Films that contain lead and their calculated work function and density of states near the Fermi level

What you see in the table are the work function and density of states near the Fermi level of 14 films that contain lead, calculated with r2SCAN using the unnamed code. One thing to keep in mind is that the structures were relaxed with PBEsol before these calculations were done.

| crystal | crystal structure | film | work function (eV) | DOS within 0.2 eV of the Fermi level (states/eV per atom) |
|---|---|---|---|---|
| Si2Ge3Pb(010) | Imm2 | 18.3 Å | 4.81 | 0.151 |
| SiGe3SnPb2C(010) | Amm2 | 20.7 Å | 4.54 | 0.283 |
| Ge3Pb(11-20) | P3m1 | 10.5 Å | 4.52 | 0.287 |
| Rh7Si2Pb5(10-10) | – | 11 Å, Si at the surface | 4.23 | 0.520 |
| InPb4Te5(110) | I4/mmm | 12.8 Å | 4.17 | 0.144 |
| Rh7Ge2Pb5(10-10) | – | 11 Å, Ge at the surface | 4.15 | 0.529 |
| RhPb(10-10) | – | 11 Å, Pb at the surface | 4.10 | 0.554 |
| Mg2Hg3Pb(001) | – | 14 Å, Pb at the surface | 3.68 | 0.306 |
| Ti4HgPbC2(11-20) | P-6m2 | 4.7 Å | 3.54 | 0.626 |
| Th5Sn2Pb3(11-20) | – | 9 Å, Sn at the surface | 3.23 | 0.711 |
| ThPb(11-20) | – | 9 Å, Pb at the surface | 3.20 | 0.745 |
| Th5In2Pb3(11-20) | – | 9 Å, In at the surface | 3.17 | 1.036 |
| Th5Ge2Pb3(11-20) | – | 9 Å, Ge at the surface | 3.01 | 0.685 |
| SrVPbO4(001) | – | 13 Å, Pb at the surface | 3.00 | 0.361 |

In general, a higher density of states near the Fermi level comes with a smaller work function in this table, with some exceptions. Ti4HgPbC2(11-20) and SrVPbO4(001) go against the trend. Ti4HgPbC2(11-20) has the higher density of states near the Fermi level of the two (0.626 states/eV per atom versus 0.361 states/eV per atom), but its work function of 3.54 eV is larger than the 3.00 eV we get for SrVPbO4(001). Averaged over the 4 crystals that contain thorium, the work function is 3.15 eV. Over the remaining crystals it is 4.07 eV.